For 9 single layers, the table reports maximum atomic spin moment, density of states near the Fermi level and work function. All entries come from LDA calculations run in SIESTA. Relaxation of the structures had been done with PBE+D3(BJ) ahead of these runs.

| crystal | max. spin moment of an atom (μB) | DOS within 0.2 eV of the Fermi level (states/eV per atom) | work function (eV) |
|---|---|---|---|
| Ta3VSe8 | 0.59 | 0.45 | 5.21 |
| VSnS4 | 0.66 | 0.47 | 6.16 |
| HfVS4 | 0.96 | 0.53 | 6.02 |
| Ni3CuI8 | 1.09 | 0.60 | 5.35 |
| CrCo3O8 | 1.17 | 0.83 | 7.83 |
| HfVSe4 | 1.17 | 0.51 | 5.56 |
| HfVTe4 | 1.59 | 0.59 | 5.01 |
| VBrO | 1.92 | 0.86 | 5.04 |
| Mn2FeO6 | 2.72 | 0.68 | 7.54 |

Crystals with a higher density of states near the Fermi level mostly have a larger maximum atomic spin moment as well, though not without exceptions. For Ni3CuI8 (density of states near the Fermi level 0.60 states/eV per atom, maximum atomic spin moment 1.09 μB) and HfVSe4 (density of states near the Fermi level 0.51 states/eV per atom, maximum atomic spin moment 1.17 μB), the tendency fails: the higher density of states near the Fermi level belongs to Ni3CuI8, yet its maximum atomic spin moment is smaller.